What follows is a table of 7 crystals of space group I-42m that contain oxygen with their lattice parameter c, volume per atom and density, each value calculated with PBE in ABINIT.

```
crystal      c (Å)  volume per atom (Å³)  density (g/cm³)
SrTi2PbO6   7.9138                  12.3              6.6
Zr3HfO8    10.5448                  11.5              7.0
Zr2HfTiO8  10.5250                  11.2              6.6
BaTiAl2O6   7.3552                  10.9              5.1
TiAl2PbO6   7.3715                  10.4              6.5
SrTiAl2O6   7.3373                  10.1              4.7
CaTiAl2O6   7.2618                   9.7              4.1
```

The lattice parameter c and the density broadly go together here, so that a larger lattice parameter c usually comes with a higher density.

Since PBE usually gives volumes slightly larger than measured, the densities it gives are slightly too low.